Crystals that contain nitrogen: band gaps

Below are the band gaps of 10 crystals that contain nitrogen. The values come from r2SCAN calculations done in VASP, not from measurement. Keep in mind that the mean atomic mass comes from the formula alone, not from the calculations.

| crystal | structure | mean atomic mass (u) | band gap (eV) |
|---|---|---|---|
| Zr3N2 | R-3c | 60 | 0.00 |
| BN | P2_1/m | 12 | 4.75 |
| La3AlN4 | Pm | 62 | 1.06 |
| Zr3N2 | R-3m | 60 | 0.00 |
| YN | rock salt | 51 | 0.59 |
| YN | zinc blende | 51 | 2.52 |
| Si3Ge3N8 | P-6 | 30 | 3.78 |
| Zr2N | P4/mmm | 65 | 0.00 |
| NbN | rock salt | 53 | 0.00 |
| In4AsN3 | Amm2 | 72 | 0.00 |

As a rule, the band gap tends to be smaller where the mean atomic mass is higher. An example that does not fit is La3AlN4, whose mean atomic mass (62 u) is higher than that of NbN (53 u), although its band gap (1.06 eV) is larger than that of NbN (0.00 eV). If we take only the 3 crystals that contain zirconium, the mean band gap is 0.00 eV, compared with 1.81 eV for the remaining ones.